For 12 crystals that contain copper, the following table gives the band gaps as calculated with HSE06 in VASP. The crystal structures had been relaxed beforehand with PBEsol. The mean atomic mass is not a result of the calculations. It follows directly from the formula.

```json
[
  {"crystal": "AlCuS2", "structure": "I-42d", "mean atomic mass (u)": 38.66, "band gap (eV)": 3.123},
  {"crystal": "Cu2AgCl3", "structure": "I-4m2", "mean atomic mass (u)": 56.89, "band gap (eV)": 2.068},
  {"crystal": "CuWPb2O6", "structure": "Fm-3m", "mean atomic mass (u)": 75.78, "band gap (eV)": 0.000},
  {"crystal": "VCu3Se4", "structure": "P-43m", "mean atomic mass (u)": 69.68, "band gap (eV)": 1.795},
  {"crystal": "CuAg2SbSe4", "structure": "Pmm2", "mean atomic mass (u)": 89.62, "band gap (eV)": 0.000},
  {"crystal": "ScIn3Cu4O8", "structure": "P2/m", "mean atomic mass (u)": 48.22, "band gap (eV)": 1.998},
  {"crystal": "NaLi2CuO2", "structure": "I4mm", "mean atomic mass (u)": 22.07, "band gap (eV)": 4.040},
  {"crystal": "CuAg2AsSe4", "structure": "Aem2", "mean atomic mass (u)": 83.76, "band gap (eV)": 0.000},
  {"crystal": "K5CuSe3", "structure": "P-62m", "mean atomic mass (u)": 55.11, "band gap (eV)": 1.621},
  {"crystal": "CaCuBi", "structure": "Pnma", "mean atomic mass (u)": 104.20, "band gap (eV)": 0.000},
  {"crystal": "Li2CuSb", "structure": "F-43m", "mean atomic mass (u)": 49.80, "band gap (eV)": 1.028},
  {"crystal": "CuInS2", "structure": "I-42d", "mean atomic mass (u)": 60.62, "band gap (eV)": 1.220}
]
```

A higher mean atomic mass mostly goes with a smaller band gap in this table, although the trend is not strict. VCu3Se4 goes against this: its mean atomic mass is higher than that of Li2CuSb (69.68 u against 49.80 u), yet its band gap is larger (1.795 eV against 1.028 eV).

Not all of these crystals are known to be makeable. Calculations like these cannot show that, and some of the crystals exist only on paper.